Calculations with PET-OMat-S+D3(BJ) in UPET 0.3.1 provided the density and volume per atom for the 13 crystals that contain bismuth in the following table. The column of mean atomic mass derives from the chemical formula rather than from the calculations.

```
crystal            density (g/cm³)  volume per atom (Å³)  mean atomic mass (u)
Sr2BiAsO6 (I4/m)               6.7                  13.8                  55.5
NbBiCl8 (C2/m)                 3.4                  28.4                  58.5
ScBiO3 (P6_3/mmc)              6.5                  15.4                  60.4
NbBiC2 (R3m)                   7.5                  18.2                  81.5
AgBiP2Se6 (R-3)                5.7                  24.9                  85.3
LaBiS2O (P4/nmm)               6.3                  22.4                  85.6
BiAsS2I2 (Pmc2_1)              5.9                  28.5                 100.3
InBi2SbSe6 (Cm)                6.9                  27.1                 112.8
Bi4TeSe2S3 (Cm)                7.3                  27.8                 121.8
Bi4Te3S3 (Cm)                  7.4                  29.4                 131.5
BiSbTe2Se (C2/m)               7.2                  30.8                 133.0
BiSbTe3 (P2_1/m)               7.2                  32.9                 142.7
BiI3 (P-31m)                   5.8                  42.4                 147.4
```

The volume per atom ranges from 13.8 Å³ for Sr2BiAsO6 to 42.4 Å³ for BiI3. Where the volume per atom is larger, the mean atomic mass is in most cases higher too. This does not hold for NbBiCl8 and LaBiS2O. The volume per atom of NbBiCl8 is larger (28.4 Å³ against 22.4 Å³), while its mean atomic mass is lower (58.5 u against 85.6 u). A mean volume per atom of 17.2 Å³ holds for the 3 crystals that contain oxygen, against 29.0 Å³ for all others.